This table covers lattice parameter a and minimum direct gap for 6 crystals of space group P-4m2 that contain tellurium. The numbers come from calculations. They were run in GPAW with LDA.

```
crystal      a (Å)  minimum direct gap (eV)
Be4Te3Se      3.85                    1.696
Be2TeSe       3.77                    1.676
Zn2TeSe       4.09                    0.946
ZnCdTe2       4.36                    0.871
Al3CuAs2Te2   4.08                    0.755
Cd2TeSe       4.39                    0.362
```

- The lattice parameter a tends to go against the minimum direct gap. Crystals whose minimum direct gap is larger mostly have a lattice parameter a that is smaller.
- Not every pair fits. Be4Te3Se has the larger minimum direct gap, 1.696 eV compared with 1.676 eV for Be2TeSe. Its lattice parameter a, 3.85 Å, is larger than the 3.77 Å of Be2TeSe.
- The top value of the lattice parameter a belongs to Cd2TeSe: 4.39 Å. The bottom value belongs to Be2TeSe: 3.77 Å.